The table below gives the band gap and ionisation energy for 13 films that contain scandium. All values were obtained from r2SCAN calculations carried out in the unnamed plane-wave code.

```
crystal          crystal structure    film  band gap (eV)  ionisation energy (eV)
MgSc2GeO6(010)              P2_1/c  10.6 Å            3.6                    6.65
ScInO3(0001)                   R-3  14.2 Å            3.5                    6.35
ScInCdO4(11-20)                R3m   8.7 Å            2.0                    5.64
Sc2TiSiO7(010)                  Cm   4.3 Å            3.7                    5.52
Sc3Al2N5(100)                 C2/m   6.9 Å            1.9                    4.63
ScTlS2(11-20)             P6_3/mmc   9.3 Å            1.7                    4.52
Sc4AlN5(100)                  I4/m   3.5 Å            1.8                    3.98
Sc2SeC(11-20)                  R3m   7.6 Å            1.2                    3.95
Y2ScInN4(100)                I-4m2  12.0 Å            1.6                    3.75
ScAlN2(110)                 P4/mmm  17.2 Å            1.5                    3.75
ScN(110)               zinc blende  10.3 Å            1.9                    3.72
Y2Sc2Si3(11-20)              P-6m2   4.7 Å            0.2                    3.50
YSc2N3(010)                   C2/m   9.9 Å            1.0                    2.98
```

The band gap ranges from 0.2 eV for Y2Sc2Si3(11-20) to 3.7 eV for Sc2TiSiO7(010). In general, the ionisation energy increases with the band gap, so that a larger band gap mostly goes along with a higher ionisation energy. Comparing ScN(110) and Sc2SeC(11-20) shows a deviation from this behaviour, since ScN(110) combines a larger band gap (1.9 eV against 1.2 eV) with an ionisation energy that is lower (3.72 eV against 3.95 eV). The mean band gap is 3.2 eV among the 4 crystals that contain oxygen and 1.4 eV among the remaining ones.